Crystals that contain lead: band gap and effective electron mass

This table presents the band gap and effective electron mass of 9 crystals that contain lead. The values were computed with PBEsol using SIESTA. Before the calculations, the structures were relaxed with r2SCAN.

| crystal | structure | band gap (eV) | electron mass (mₑ) |
|---|---|---|---|
| CaZr2PbO6 | Pmm2 | 3.2 | 0.904 |
| Cs3RbPb4Br12 | Pm | 2.8 | 0.631 |
| CsRbPb2Br6 | Pmn2_1 | 2.8 | 0.652 |
| ZrHfPb2O6 | Pmm2 | 2.1 | 0.320 |
| ZrAl2PbO6 | R32 | 2.1 | 1.335 |
| SiGePbO6 | P2 | 1.6 | 0.747 |
| Mg4PbTe4Se | R3m | 1.4 | 0.735 |
| BaSn2PbO6 | Amm2 | 0.9 | 0.286 |
| MgPbSeS | P-6m2 | 0.8 | 0.659 |

At the upper end of the range of effective electron masses stands ZrAl2PbO6 with 1.335 mₑ, and at the lower end BaSn2PbO6 with 0.286 mₑ. The values of the effective electron mass and the band gap vary independently of each other in this table, as far as can be seen.